## Calculated elastic constant C13, Poisson's ratio and lattice parameter a of crystals of space group P-62m that contain silicon

The table lists elastic constant C13, Poisson's ratio and lattice parameter a for 10 crystals of space group P-62m that contain silicon, calculated with MACE-MPA-0 in MACE.

| crystal | C13 (GPa) | Poisson's ratio | a (Å) |
|---|---|---|---|
| TaPdSi | 188 | 0.316 | 6.391 |
| NbPdSi | 172 | 0.326 | 6.437 |
| ScAgSi | 71 | 0.239 | 6.842 |
| ZrPdSi | 125 | 0.281 | 6.654 |
| HfRhSi | 157 | 0.303 | 6.562 |
| TiNiSi | 144 | 0.296 | 6.074 |
| Ti3Co3Si2Pb | 135 | 0.350 | 6.317 |
| Ni6Si2Ge | 155 | 0.327 | 6.548 |
| Sc10Si3Ge3 | 32 | 0.175 | 7.933 |
| Ti3V3Si2Ge | 102 | 0.268 | 6.704 |

Of all entries, Sc10Si3Ge3 shows the lowest elastic constant C13, 32 GPa, and TaPdSi the highest elastic constant C13, 188 GPa. Sorting by Poisson's ratio roughly sorts by elastic constant C13 too: the higher the Poisson's ratio, the higher the elastic constant C13, on the whole. Exceptions exist, among them Ti3Co3Si2Pb and TaPdSi. The Poisson's ratio of Ti3Co3Si2Pb is higher (0.350 versus 0.316), while its elastic constant C13 is lower (135 GPa versus 188 GPa). Averaged over the 3 crystals that contain palladium, the elastic constant C13 is 162 GPa. The others average 114 GPa.